# Films with (11-20) faces and their calculated surface energy, ionisation energy and electron affinity

The table lists the surface energy, ionisation energy and electron affinity of 16 films with (11-20) faces, as calculated with PBEsol in PySCF.

| crystal | crystal structure | film | surface energy (J/m²) | ionisation energy (eV) | electron affinity (eV) |
|---|---|---|---|---|---|
| AgInTe2(11-20) | P3m1 | 4.6 Å | 0.21 | 5.340 | 3.66 |
| SnPbTeS(11-20) | R3m | 8.6 Å | 0.33 | 4.474 | 3.70 |
| Cd5Te4Se(11-20) | R3m | 6.8 Å | 0.28 | 5.257 | 3.71 |
| Cd2SeS(11-20) | P3m1 | 4.2 Å | 0.31 | 6.073 | 3.74 |
| Cd2HgSeS2(11-20) | P3m1 | 4.2 Å | 0.29 | 5.668 | 3.82 |
| Al2TeC(11-20) | R3m | 7.3 Å | 0.56 | 4.635 | 3.93 |
| AlB2Sb2As(11-20) | P3m1 | 3.8 Å | 0.80 | 5.032 | 4.01 |
| CdHgSeS(11-20) | R3m | 4.2 Å | 0.25 | 5.667 | 4.02 |
| HgTe(11-20) | wurtzite | 11.5 Å | 0.14 | 4.889 | 4.03 |
| Ge2SnSe2S(11-20) | P3m1 | 5.9 Å | 0.47 | 4.481 | 4.03 |
| CdSnSb2(11-20) | P3m1 | 9.2 Å | 0.33 | 4.551 | 4.25 |
| AlBAs2(11-20) | R3m | 7.4 Å | 0.63 | 4.976 | 4.33 |
| SiGe2Pb(11-20) | R3m | 4.2 Å | 0.62 | 4.894 | 4.55 |
| TaAs(11-20) | WC type | 6.8 Å | 2.20 | 4.653 | 4.55 |
| Al2SbP(11-20) | P3m1 | 6.1 Å | 0.62 | 5.163 | 4.76 |
| YHSe(11-20) | P-6m2 | 3.8 Å | 1.04 | 5.681 | 4.91 |

The electron affinity ranges from 3.66 eV for AgInTe2(11-20) to 4.91 eV for YHSe(11-20). The table shows a tendency for the electron affinity to be larger in crystals whose surface energy is higher. The tendency does not hold for every pair. For SnPbTeS(11-20), the surface energy is higher than for HgTe(11-20) (0.33 J/m² and 0.14 J/m²), but the electron affinity is smaller (3.70 eV and 4.03 eV).